Band gaps of crystals of three elements

This table holds calculated values for 10 crystals of three elements. It gives their band gaps. PBE in ABINIT 10.8.3 was used. Before these calculations, the structures were relaxed with PBEsol. The mean atomic mass is not a calculated result. It follows from the formula.

```
crystal,band gap (eV),mean atomic mass (u)
CaCO3 (R-3c),5.105,20
Ca2SbCl (P3m1),1.454,59
ZnSiO3 (Cm),1.206,28
GaAlN2 (P4/mmm),1.134,31
Cd2SeS (Cm),0.865,84
ZnSnO2 (R3m),0.000,54
Tl6I3N (Fm-3m),0.000,162
Cd2SbCl (P3m1),0.000,96
RuMo2N3 (P-6m2),0.000,56
Ba2TiTe4 (I4/mmm),0.000,119
```

Among the crystals, 3 contain oxygen. On average, their band gap is 2.104 eV. The remaining crystals average 0.493 eV. The band gap and the mean atomic mass tend to move in opposite directions. A larger band gap mostly goes with a lower mean atomic mass. Cd2SeS is an exception. Its band gap is larger than that of ZnSnO2 (0.865 eV against 0.000 eV). But its mean atomic mass is higher: 84 u against 54 u. Compare also Ca2SbCl with GaAlN2. Ca2SbCl has the larger band gap of the two (1.454 eV and 1.134 eV). Even so, the mean atomic mass of Ca2SbCl is higher: 59 u, against 31 u for GaAlN2.